**Computed minimum direct gap, ionisation energy and electron affinity of films that contain nitrogen**

Below are minimum direct gap, ionisation energy and electron affinity of 10 films that contain nitrogen. They come from PBE+D3(BJ) calculations run in CP2K. These calculations start from structures already relaxed with PBEsol.

| crystal | crystal structure | film | minimum direct gap (eV) | ionisation energy (eV) | electron affinity (eV) |
|---|---|---|---|---|---|
| AlBPN(010) | Cm | 7.7 Å | 0.57 | 4.48 | 4.045 |
| InN(110) | zinc blende | 5.3 Å | 0.77 | 5.15 | 4.502 |
| MgGeN2(11-20) | P3m1 | 9.6 Å | 0.82 | 4.88 | 4.064 |
| Ga2InN3(100) | Cmc2_1 | 5.0 Å | 1.17 | 5.91 | 4.733 |
| AlGa3In2N6(10-10) | P31m | 14.8 Å | 1.27 | 5.43 | 4.159 |
| Al2GaInN4(010) | Cm | 6.4 Å | 1.67 | 5.64 | 3.969 |
| MgSiN2(110) | I-42d | 4.9 Å | 2.21 | 5.08 | 3.098 |
| AlBN2(11-20) | P3m1 | 5.7 Å | 2.30 | 5.06 | 2.757 |
| AlGaB2N4(010) | Cm | 5.7 Å | 2.54 | 5.42 | 2.880 |
| AlN(10-10) | wurtzite | 10.8 Å | 2.75 | 5.71 | 3.055 |

Where the minimum direct gap is larger, the electron affinity is usually smaller. The tendency does not hold for Ga2InN3(100) and AlBPN(010). Ga2InN3(100) has a larger minimum direct gap (1.17 eV vs. 0.57 eV). Its electron affinity is nonetheless larger (4.733 eV vs. 4.045 eV). AlN(10-10) likewise runs against the tendency when compared with AlBN2(11-20). The minimum direct gap of AlN(10-10) is 2.75 eV, which is larger than the 2.30 eV of AlBN2(11-20). Its electron affinity, however, is 3.055 eV and thus larger than 2.757 eV. The 4 crystals that contain indium have a mean electron affinity of 4.341 eV. The others average 3.317 eV.